Calculated formation energy and volume per atom for crystals that contain sulfur

Calculations with PET-MAD-S 1.6+D3(BJ) in UPET 0.3.1 give the formation energy and volume per atom of 16 crystals that contain sulfur. The table collects the results. A caution is in order. Calculations like these do not establish that each crystal can be made, and some exist only on paper.

```
crystal             formation energy (eV/atom)  volume per atom (Å³)
ZnS (NiAs type)                         −0.761                  16.1
VBS4 (I-4)                              −0.593                  20.1
Ge2SnSe3S3 (P31m)                       −0.320                  22.3
Zn4SnSe2S3 (R3m)                        −0.785                  22.7
GaCd2AuS4 (I-42m)                       −0.679                  22.9
Mg3CdS4 (Cm)                            −1.511                  23.0
GeSn2Se3S3 (P31m)                       −0.404                  23.5
Sb2S3 (R-3m)                            −0.323                  24.0
Al4Se3S (P3m1)                          −0.864                  24.1
Bi3SbS6 (R3m)                           −0.458                  25.4
InBi3Se3S3 (R3m)                        −0.532                  26.4
Al8Te3Se3S2 (Pm)                        −0.699                  26.6
Bi4Sb4TeSe6S5 (Pm)                      −0.350                  27.3
In2SeS (P6_3mc)                         −0.711                  27.8
In4Se3S (P-6m2)                         −0.688                  28.5
In4Se3S (P3m1)                          −0.688                  28.5
```

A similar volume per atom does not imply a similar formation energy. For Zn4SnSe2S3 the values are 22.7 Å³ and −0.785 eV/atom. For Mg3CdS4 they are 23.0 Å³ and −1.511 eV/atom. For these crystals, the volume per atom and the formation energy appear to be unrelated. Consider the 4 crystals that contain indium. Their mean volume per atom is 27.8 Å³. The remaining crystals average 23.2 Å³.